# Table of density and Debye temperature for crystals that contain ruthenium

This section reports the density and Debye temperature of 8 crystals that contain ruthenium. The values were calculated with SevenNet, using SevenNet-l3i5.

```
crystal	structure	density (g/cm³)	elastic Debye temperature (K)
Sr2RuSnO6	C2/m	6.145	394
RuWO5	Amm2	6.398	452
BaLaRu2O6	Fm-3m	7.287	394
HfRuSi2	Pmma	8.799	336
Mn8Ru4SiGe3	P-43m	8.907	298
Al3NiIrRu	P4mm	9.054	364
Fe2RuSn	F-43m	9.431	168
InPtRuSb	Cm	11.257	187
```

An inverse relation between density and Debye temperature is observed: a higher density mostly goes with a lower Debye temperature. Compare RuWO5 and Sr2RuSnO6: the density is higher for RuWO5 (6.398 g/cm³ against 6.145 g/cm³), whereas the Debye temperature of RuWO5 is higher (452 K against 394 K). This does not follow the tendency. A mean density of 6.610 g/cm³ is obtained for the 3 crystals that contain oxygen, compared with 9.490 g/cm³ for the others. The densities range from 6.145 g/cm³ for Sr2RuSnO6 to 11.257 g/cm³ for InPtRuSb.

Some of these crystals exist only on paper, and calculations of this kind do not indicate whether the others can be made.